Computed Young's modulus, minimum direct gap and static permittivity for crystals that contain carbon

Listed below are 14 crystals that contain carbon together with their Young's modulus, minimum direct gap and static permittivity. These values were obtained from calculations with PBE performed in VASP.

| crystal | structure | Young's modulus (GPa) | minimum direct gap (eV) | static relative permittivity |
|---|---|---|---|---|
| Si2CO6 | C2 | 155 | 6.24 | 5.6 |
| SiC | zinc blende | 434 | 4.53 | 10.3 |
| LiC | Immm | 70 | 3.56 | 6.4 |
| SnCO4 | I-4 | 45 | 3.23 | 7.6 |
| GeC | zinc blende | 343 | 3.16 | 11.2 |
| SiC2 | P3m1 | 467 | 2.89 | 9.2 |
| SiC | P-6m2 | 373 | 2.75 | 10.6 |
| Si3SnC4 | P3m1 | 342 | 2.56 | 11.4 |
| Si5PbC6 | P31m | 363 | 2.53 | 12.6 |
| Si5GeSnC5 | R3 | 299 | 2.19 | 12.8 |
| Sr2P2CCl2 | C2/m | 24 | 1.72 | 10.9 |
| SnC7 | P-43m | 470 | 1.46 | 8.7 |
| ZrSi5C6 | P31m | 309 | 1.40 | 15.6 |
| TiSiC2 | R3m | 183 | 1.38 | 19.9 |

The highest static permittivity in the table was found for TiSiC2 (19.9), the lowest for Si2CO6 (5.6). On the whole, the static permittivity decreased as the minimum direct gap increased, so that crystals with a larger minimum direct gap mostly had a lower static permittivity. A comparison of GeC and SnC7 gave a contrary result: GeC had a larger minimum direct gap (3.16 eV, against 1.46 eV for SnC7), but its static permittivity was higher (11.2, against 8.7).